**Crystals that contain magnesium: calculated formation energy, band gap and mean nearest-neighbour distance**

This table holds calculated values, not measured ones: the formation energy, band gap and mean nearest-neighbour distance of 14 crystals that contain magnesium, obtained with PBE in GPAW. The mean atomic mass is given by the formula and does not depend on the calculations.

```
crystal	structure	formation energy (eV/atom)	band gap (eV)	mean nearest-neighbour distance (Å)	mean atomic mass (u)
Ba3Mg2ZnB3O9F3	R3	-2.8171	3.996	1.764	36.2
Mg14AlBi	P-6m2	-0.0094	0.000	3.109	36.0
MgAgF3	cubic perovskite	-2.4630	2.063	2.158	37.8
MgGeSn2O6	R3	-1.6484	1.929	2.089	43.0
SrMg2CdH8	P-3m1	0.0595	1.794	1.982	21.4
Mg2TiSiO6	R3	-2.7662	3.383	1.877	22.1
MgZnF4	Cmmm	-2.9002	4.812	2.030	27.6
MgSnAs2	R3m	-0.2629	0.000	2.612	73.2
Mg2ZnO3	Immm	-2.2209	2.693	2.125	27.0
Mg4AgAu3	Im-3m	-0.5347	0.000	2.866	99.5
BaMg2Bi2	P-3m1	-0.6347	0.498	3.104	120.8
MgAl2Cu	Cmcm	-0.1880	0.000	2.547	35.5
MgZn3Se4	Cm	-0.8353	1.413	2.493	67.0
Mg3HgF8	C2/m	-2.9657	3.454	2.041	35.5
```

The mean nearest-neighbour distance ranges from 1.764 Å for Ba3Mg2ZnB3O9F3 to 3.109 Å for Mg14AlBi. As a tendency, the band gap falls as the mean nearest-neighbour distance rises in this table. The tendency does not hold for Mg2ZnO3 and SrMg2CdH8. The mean nearest-neighbour distance of Mg2ZnO3 is 2.125 Å and that of SrMg2CdH8 is 1.982 Å, but the band gap of Mg2ZnO3, 2.693 eV, is larger than the 1.794 eV of SrMg2CdH8.